Listed are 10 crystals of space group Pmmm that contain lead and their lattice parameter b and lattice parameter a. The calculations used r2SCAN+rVV10 and were carried out in the unnamed plane-wave code.

```
crystal     b (Å)  a (Å)
Pb4Se3S      6.10   4.31
Pb6Te3SeS2   6.31   4.40
SrHfTiPbO6   5.65   4.04
Zr2Pb2N3F3   4.23   4.07
Hf2Pb2N3F3   4.21   4.05
Ti2CdPb      4.20   3.05
SrHfSnPbO6   5.76   4.10
Sn3Pb3Te5S   6.35   4.47
Pb2TeS       6.29   4.37
Pb2TeSe      6.35   4.45
```

Zr2Pb2N3F3 and SrHfSnPbO6 have nearly the same lattice parameter a, 4.07 Å and 4.10 Å, but clearly different lattice parameters b: 4.23 Å and 5.76 Å. Where the lattice parameter a is larger, the lattice parameter b is mostly larger too. Zr2Pb2N3F3 and SrHfTiPbO6 go against this. Although Zr2Pb2N3F3 has the larger lattice parameter a of the two (4.07 Å and 4.04 Å), its lattice parameter b of 4.23 Å is smaller than the 5.65 Å of SrHfTiPbO6. Of the crystals listed, 4 contain tellurium. Their mean lattice parameter b is 6.32 Å, while the remaining crystals average 5.03 Å.